### Sheets that contain aluminium: calculated band gap and mean nearest-neighbour distance

Here we compare 6 sheets that contain aluminium in terms of their band gap and mean nearest-neighbour distance. The values were computed with rev-vdW-DF2, using Quantum ESPRESSO 7.5.

| crystal | form | band gap (eV) | mean nearest-neighbour distance (Å) |
|---|---|---|---|
| ScAlSe3 | single layer | 1.0 | 2.46 |
| Al2Ge2S5 | 2 layers | 0.0 | 2.52 |
| AlGe2SbS5 | 2 layers | 0.0 | 2.60 |
| AlTe | 2 layers | 1.7 | 2.62 |
| AlGe2SbSe5 | single layer | 0.8 | 2.73 |
| AlCuSb4Te8 | 2 layers | 0.0 | 2.90 |

The band gap does not follow the mean nearest-neighbour distance in any recognisable way across this set. The 3 crystals that contain germanium have a mean band gap of 0.3 eV, the others one of 0.9 eV.